Table of defect formation energy and maximum gap near the Fermi level for point defects in crystals that contain iodine

Calculated values of defect formation energy and maximum gap near the Fermi level are given for 9 point defects in crystals that contain iodine. All calculations were carried out in Quantum ESPRESSO at the PBEsol level.

```json
[
  {"crystal": "CuI", "crystal structure": "zinc blende", "defect": "F interstitial, cell of 33 atoms", "defect formation energy (eV)": -1.70, "max. gap near the Fermi level (eV)": 1.302},
  {"crystal": "BaSrPI", "crystal structure": "R3m", "defect": "I interstitial, cell of 29 atoms", "defect formation energy (eV)": -0.09, "max. gap near the Fermi level (eV)": 0.671},
  {"crystal": "KI", "crystal structure": "rock salt", "defect": "O interstitial, cell of 33 atoms", "defect formation energy (eV)": 0.41, "max. gap near the Fermi level (eV)": 2.469},
  {"crystal": "Na3Ag3I2O2", "crystal structure": "P-4m2", "defect": "Ag vacancy (10-fold site), cell of 29 atoms", "defect formation energy (eV)": 0.70, "max. gap near the Fermi level (eV)": 0.687},
  {"crystal": "Cd2AsI", "crystal structure": "R3m", "defect": "Cd-on-As antisite, cell of 28 atoms", "defect formation energy (eV)": 1.62, "max. gap near the Fermi level (eV)": 0.582},
  {"crystal": "HfIN", "crystal structure": "–", "defect": "N vacancy, sheet, cell of 23 atoms", "defect formation energy (eV)": 3.60, "max. gap near the Fermi level (eV)": 0.686},
  {"crystal": "Ba2SbI", "crystal structure": "P3m1", "defect": "I vacancy, cell of 35 atoms", "defect formation energy (eV)": 3.69, "max. gap near the Fermi level (eV)": 1.013},
  {"crystal": "Li4PbSe2I2", "crystal structure": "P4/mmm", "defect": "Pb-on-Se antisite, cell of 36 atoms", "defect formation energy (eV)": 4.03, "max. gap near the Fermi level (eV)": 0.434},
  {"crystal": "LiIO3", "crystal structure": "P6_3", "defect": "Li vacancy, cell of 29 atoms", "defect formation energy (eV)": 4.76, "max. gap near the Fermi level (eV)": 2.990}
]
```

No clear relation between the defect formation energy and the maximum gap near the Fermi level is seen in this table. Of all entries, the Li vacancy in LiIO3 has the highest defect formation energy, at 4.76 eV, and the F interstitial in CuI the lowest, at -1.70 eV. Defects are modelled as neutral. The atoms added or removed are exchanged with the pure elements in the energies given.